### Values of band gap, mean nearest-neighbour distance and surface energy in films that contain barium

The following table gives calculated band gap, mean nearest-neighbour distance and surface energy for 13 films that contain barium. The calculations used PBE as implemented in GPAW 26.7.0.

<table>
<tr><th>crystal</th><th>crystal structure</th><th>film</th><th>band gap (eV)</th><th>mean nearest-neighbour distance (Å)</th><th>surface energy (J/m²)</th></tr>
<tr><td>BaI2(001)</td><td>Pnma</td><td>16.3 Å</td><td>3.635</td><td>3.4899</td><td>0.10</td></tr>
<tr><td>BaTe(110)</td><td>rock salt</td><td>12.5 Å</td><td>1.254</td><td>3.4520</td><td>0.51</td></tr>
<tr><td>BaSn(001)</td><td>Cmcm</td><td>11.8 Å</td><td>0.000</td><td>3.3087</td><td>0.49</td></tr>
<tr><td>Ba2Ge(010)</td><td>Pnma</td><td>5.5 Å</td><td>0.000</td><td>3.2902</td><td>0.28</td></tr>
<tr><td>Ba6SiGeI4(010)</td><td>Fdd2</td><td>3.6 Å</td><td>0.515</td><td>3.2660</td><td>0.29</td></tr>
<tr><td>BaCl2(111)</td><td>fluorite</td><td>12.8 Å</td><td>5.309</td><td>3.1886</td><td>0.17</td></tr>
<tr><td>Ba3Al3SiGe2(10-10)</td><td>R32</td><td>8.7 Å</td><td>0.000</td><td>2.8364</td><td>0.73</td></tr>
<tr><td>BaLi2Si(100)</td><td>Pmmn</td><td>7.0 Å</td><td>0.000</td><td>2.7917</td><td>0.70</td></tr>
<tr><td>Ba2ScAsC(11-20)</td><td>P-6m2</td><td>6.3 Å</td><td>0.000</td><td>2.7306</td><td>0.29</td></tr>
<tr><td>Ba3Zn2As4(010)</td><td>C2/m</td><td>6.8 Å</td><td>0.000</td><td>2.7012</td><td>0.61</td></tr>
<tr><td>BaF2(111)</td><td>fluorite</td><td>14.5 Å</td><td>6.099</td><td>2.6849</td><td>0.27</td></tr>
<tr><td>Ba2SO(11-20)</td><td>P3m1</td><td>6.9 Å</td><td>2.055</td><td>2.6045</td><td>0.22</td></tr>
<tr><td>BaGeF6(11-20)</td><td>R-3m</td><td>11.2 Å</td><td>5.518</td><td>1.9578</td><td>0.21</td></tr>
</table>

Where the surface energy is higher, the band gap is usually smaller. BaTe(110) has a higher surface energy than Ba2Ge(010) (0.51 J/m² against 0.28 J/m²), yet its band gap is larger, at 1.254 eV against 0.000 eV. The 3 crystals that contain silicon have a mean band gap of 0.172 eV. For the others, the mean is 2.387 eV.